**Results for crystals that contain oxygen: mean nearest-neighbour distance and density**

The table lists the mean nearest-neighbour distance and density of 10 crystals that contain oxygen, calculated with PET-OMAD-S in UPET. Mean atomic masses were determined from the formulae and are not outputs of the calculations.

```
crystal             mean nearest-neighbour distance (Å)  mean atomic mass (u)  density (g/cm³)
AgBiTeO (P4/nmm)                                   2.62                 115.1             9.28
HfWH2O6 (R-3)                                      1.56                  46.0             8.54
La2Sn2O7 (Fd-3m)                                   2.14                  57.0             6.74
ZnCdO2 (Pmc2_1)                                    2.02                  52.4             6.30
CaTi2PbO6 (P4/mmm)                                 2.09                  43.9             6.24
Na2TaNbO6 (P4/m)                                   2.08                  41.6             5.80
CaLi2PbO4 (I-42m)                                  2.04                  40.6             5.49
NbAlO4 (C2/c)                                      1.86                  30.6             5.40
SiGeO4 (I-4m2)                                     1.80                  27.5             4.77
AlBO3 (R-3c)                                       1.49                  17.2             3.59
```

Crystals with a larger mean nearest-neighbour distance tend to have a higher mean atomic mass as well, though not without exceptions. The tendency does not hold for CaLi2PbO4 compared with HfWH2O6. With mean nearest-neighbour distance values of 2.04 Å and 1.56 Å, their mean atomic masses are 40.6 u and 46.0 u, so the mean atomic mass of CaLi2PbO4 is lower. Of the crystals listed, AgBiTeO has the largest mean nearest-neighbour distance, at 2.62 Å, and AlBO3 the smallest, at 1.49 Å.